### Table of band gap, mean nearest-neighbour distance and ionisation energy for sheets that contain selenium

Listed are 10 sheets that contain selenium and their band gap, mean nearest-neighbour distance and ionisation energy. The calculations used r2SCAN+rVV10 and were carried out in the unnamed plane-wave code.

```json
[
  {"crystal": "VCrP2Se8", "form": "2 layers", "band gap (eV)": 0.33, "mean nearest-neighbour distance (Å)": 2.26, "ionisation energy (eV)": 5.344},
  {"crystal": "BiSb5Te6Se3", "form": "single layer", "band gap (eV)": 0.86, "mean nearest-neighbour distance (Å)": 2.98, "ionisation energy (eV)": 5.177},
  {"crystal": "Hf4PtSe2S8", "form": "single layer", "band gap (eV)": 1.22, "mean nearest-neighbour distance (Å)": 2.51, "ionisation energy (eV)": 6.210},
  {"crystal": "Ag2WSe4", "form": "single layer", "band gap (eV)": 1.32, "mean nearest-neighbour distance (Å)": 2.44, "ionisation energy (eV)": 5.311},
  {"crystal": "WMoSe4", "form": "single layer", "band gap (eV)": 1.61, "mean nearest-neighbour distance (Å)": 2.53, "ionisation energy (eV)": 5.469},
  {"crystal": "In2Se3", "form": "single layer", "band gap (eV)": 1.68, "mean nearest-neighbour distance (Å)": 2.59, "ionisation energy (eV)": 5.711},
  {"crystal": "Mo3Se2S4", "form": "single layer", "band gap (eV)": 1.71, "mean nearest-neighbour distance (Å)": 2.43, "ionisation energy (eV)": 5.942},
  {"crystal": "InSe", "form": "single layer", "band gap (eV)": 2.06, "mean nearest-neighbour distance (Å)": 2.64, "ionisation energy (eV)": 6.270},
  {"crystal": "In2SeS", "form": "single layer", "band gap (eV)": 2.18, "mean nearest-neighbour distance (Å)": 2.55, "ionisation energy (eV)": 6.443},
  {"crystal": "Ga3SeS2", "form": "single layer", "band gap (eV)": 2.74, "mean nearest-neighbour distance (Å)": 2.35, "ionisation energy (eV)": 6.282}
]
```

Where the band gap is larger, the ionisation energy is mostly higher too. Compare WMoSe4 with Hf4PtSe2S8. With 1.61 eV against 1.22 eV, WMoSe4 has the larger band gap. Its ionisation energy, however, is lower, at 5.469 eV against 6.210 eV. At one end of the ionisation energy column stands In2SeS with 6.443 eV. At the other end stands BiSb5Te6Se3 with 5.177 eV.